Using HSE06 as implemented in VASP 6.6.1, the density and formation energy of 14 crystals of four elements were calculated. The results are shown below.

```
crystal      structure  density (g/cm³)  formation energy (eV/atom)
MgSnAsP     I2_12_12_1             3.95                      -0.389
Cu2HgSnS4        I-42m             5.53                      -0.394
In2CuSbSe2       I-4m2             5.65                      -0.423
YAlIn2N4          Cmmm             7.01                      -0.581
ScInAu2S4       P222_1             5.72                      -0.752
ZnAlPSe            R3m             3.88                      -0.782
Mg4CdSe3S2       I-4m2             3.36                      -1.326
Sc3Al4GaN8          Cm             3.71                      -1.458
BaSnPbO4        Cmc2_1             7.71                      -1.861
YAl2Cu3O6         C2/m             5.14                      -2.263
CaNbNO2           P4mm             4.35                      -2.384
Mg2NbAlO6        Fm-3m             4.10                      -2.522
Ca2LuRuO6         C2/m             5.94                      -2.569
SrCaTi2O6        I-42m             4.61                      -3.306
```

No clear connection between the formation energy and the density can be seen among these crystals. Mg2NbAlO6 and Ca2LuRuO6 have nearly the same formation energy, -2.522 eV/atom and -2.569 eV/atom, but clearly different densities, 4.10 g/cm³ and 5.94 g/cm³. Of all entries, Mg4CdSe3S2 has the lowest density at 3.36 g/cm³, and BaSnPbO4 the highest at 7.71 g/cm³.